Crystals of space group Imm2: minimum optical phonon frequency, mean nearest-neighbour distance and Poisson's ratio

For 9 crystals of space group Imm2, the minimum optical phonon frequency, mean nearest-neighbour distance and Poisson's ratio below were calculated with MACE-MPA-0 in MACE 0.3.16.

| crystal | min. optical phonon at Γ (cm⁻¹) | mean nearest-neighbour distance (Å) | Poisson's ratio |
|---|---|---|---|
| ZrNbCrN3 | 56.0 | 2.1431 | 0.354 |
| AlCuAg | 123.8 | 2.6140 | 0.394 |
| CoCu3 | 104.0 | 2.4969 | 0.335 |
| AlGaInP3 | 76.8 | 2.4256 | 0.293 |
| Al4InAs2P3 | 64.0 | 2.4229 | 0.306 |
| Cr3MoN2 | 94.5 | 1.9518 | 0.320 |
| Mg2GeH2O5 | 74.3 | 1.5299 | 0.339 |
| Al3As2P | 103.4 | 2.4104 | 0.309 |
| TaVWC3 | 79.4 | 2.1267 | 0.297 |

The minimum optical phonon frequency does not follow the Poisson's ratio in any clear way here. The 3 crystals that contain phosphorus have a mean Poisson's ratio of 0.303, the others one of 0.340.